### Crystals of two elements: bulk moduli

We calculated the bulk moduli of 9 crystals of two elements with r2SCAN+rVV10, using the unnamed plane-wave code, and collected the results in the table. The formula alone determines the mean atomic mass, so that column is not a result of the calculations.

| crystal | mean atomic mass (u) | bulk modulus (GPa) |
|---|---|---|
| TbN (rock salt) | 86.47 | 158 |
| NiAl (CsCl type) | 42.84 | 180 |
| NiTi (CsCl type) | 53.28 | 178 |
| Al12W (Im-3) | 39.05 | 98 |
| ZrSi2 (Cmcm) | 49.13 | 130 |
| BeO (wurtzite) | 12.51 | 228 |
| CoSi2 (fluorite) | 38.37 | 200 |
| LaS (rock salt) | 85.48 | 87 |
| LaBr3 (P6_3/m) | 94.66 | 32 |

Crystals with a higher bulk modulus mostly have a lower mean atomic mass. Al12W and NiTi break the rule: NiTi has a higher bulk modulus (178 GPa against 98 GPa) and still a higher mean atomic mass (53.28 u against 39.05 u).